## Computed surface energy and net spin moment per atom for films that contain europium

The surface energy and net spin moment per atom of 14 films that contain europium were calculated with PBEsol in VASP 6.6.1, and the results are collected in the following table.

```
crystal           crystal structure    film  surface energy (J/m²)  net moment per atom (μB)
EuS(110)                  rock salt   4.0 Å                   0.94                      3.50
EuO(110)                  rock salt   8.8 Å                   1.25                      3.50
Eu2TeS(110)                  P4/mmm   9.1 Å                   0.39                      3.49
EuTe(001)                 rock salt  15.9 Å                   0.41                      3.49
EuF2(111)                  fluorite  13.3 Å                   0.36                      2.33
EuZn3(110)                    Fm-3m   7.0 Å                   0.92                      1.80
SrEuAsI(11-20)                  R3m   4.5 Å                   0.61                      1.75
EuGeN2(11-20)                  P3m1   3.5 Å                   0.42                      1.70
EuIn2Bi2(10-10)               P-3m1   4.6 Å                   0.61                      1.41
EuZn2AsP(11-20)                P3m1   8.2 Å                   0.82                      1.40
EuZn2P2(11-20)                P-3m1   4.0 Å                   0.87                      1.40
EuAl2GaAs(11-20)               P3m1   4.2 Å                   0.85                      1.40
EuCd2As2(0001)                P-3m1   7.1 Å                   0.54                      1.40
EuPd2Si2(100)                I4/mmm   4.2 Å                   1.42                      1.39
```

The net spin moment per atom shows no systematic dependence on the surface energy for these crystals.